# Change in volume per atom, substitution energy and density of states near the Fermi level of silicon-doped crystals

The table below lists 7 silicon-doped crystals with their change in volume per atom, substitution energy and density of states near the Fermi level. All values were calculated with r2SCAN+SOC in the unnamed plane-wave code.

\begin{tabular}{lrrrrr}
\hline
crystal & crystal structure & defect & change in volume (\%) & substitution energy (eV) & DOS within 0.4 eV of the Fermi level (states/eV per atom) \\
\hline
Pd & fcc & Si-doped, cell of 27 atoms & -0.8 & -1.9 & 1.43 \\
InMo6As & Pm-3 & Si-doped, cell of 32 atoms & -1.5 & -1.9 & 0.51 \\
GaMo2C & P6\_3/mmc & Si-doped, cell of 32 atoms & -0.4 & 0.0 & 0.54 \\
Nb2GaC & P6\_3/mmc & Si-doped, cell of 32 atoms & -0.5 & 0.1 & 0.39 \\
AlCo & CsCl type & Si-doped, cell of 32 atoms & -0.7 & 0.2 & 0.52 \\
TiAlCu2 & Heusler & Si-doped, cell of 32 atoms & -0.6 & 0.6 & 0.43 \\
Al3Cu2 & P-3m1 & Si-doped, cell of 30 atoms & -0.3 & 1.1 & 0.24 \\
\hline
\end{tabular}

On the whole, a higher substitution energy tends to come with a lower density of states near the Fermi level. Si-doped GaMo2C and Si-doped InMo6As go against this tendency. With a substitution energy of 0.0 eV, Si-doped GaMo2C is above Si-doped InMo6As (-1.9 eV), while the density of states near the Fermi level of Si-doped GaMo2C, 0.54 states/eV per atom, is higher than that of Si-doped InMo6As, 0.51 states/eV per atom.

The defects are neutral, and their energies are given for atoms exchanged with the pure elements.